# Calculated bulk modulus, density and volume per atom for crystals that contain silver

The table below lists the bulk modulus, density and volume per atom of 9 crystals that contain silver, calculated with PET-OMat-S in UPET. Unlike the other columns, the mean atomic mass is not calculated but simply read off from the formula.

<table>
<tr><th>crystal</th><th>structure</th><th>bulk modulus (GPa)</th><th>density (g/cm³)</th><th>mean atomic mass (u)</th><th>volume per atom (Å³)</th></tr>
<tr><td>Cu4Ag3Pt</td><td>R3m</td><td>126.3</td><td>10.95</td><td>97</td><td>14.64</td></tr>
<tr><td>NaAg3I4</td><td>P-43m</td><td>20.6</td><td>4.61</td><td>107</td><td>38.46</td></tr>
<tr><td>Co2CuAgSn4</td><td>P2/m</td><td>85.0</td><td>8.25</td><td>96</td><td>19.22</td></tr>
<tr><td>Al4AgPd</td><td>P4/mmm</td><td>89.3</td><td>4.82</td><td>54</td><td>18.49</td></tr>
<tr><td>Al3CuAg</td><td>P2/m</td><td>83.8</td><td>5.07</td><td>50</td><td>16.52</td></tr>
<tr><td>Al8Ag3Au4Pt</td><td>P1</td><td>96.1</td><td>9.13</td><td>95</td><td>17.31</td></tr>
<tr><td>NiAg2Sn</td><td>P4/nmm</td><td>90.4</td><td>9.55</td><td>98</td><td>17.08</td></tr>
<tr><td>Fe2Co4AgSi</td><td>R-3m</td><td>183.1</td><td>8.47</td><td>60</td><td>11.84</td></tr>
<tr><td>In6NiCu2Ag3Au3</td><td>R3</td><td>77.0</td><td>9.91</td><td>119</td><td>19.98</td></tr>
</table>

In the table, Fe2Co4AgSi has the highest bulk modulus and NaAg3I4 the lowest, with values of 183.1 GPa and 20.6 GPa respectively. The table suggests that the bulk modulus generally runs against the volume per atom: crystals whose volume per atom is larger mostly have a bulk modulus that is lower. Al4AgPd is one case that doesn't fit. Its volume per atom of 18.49 Å³ is larger than the 16.52 Å³ of Al3CuAg. Its bulk modulus of 89.3 GPa is higher than the 83.8 GPa of Al3CuAg.

Calculations of this type leave open whether all the crystals listed can be made, and some of them have so far existed only on paper.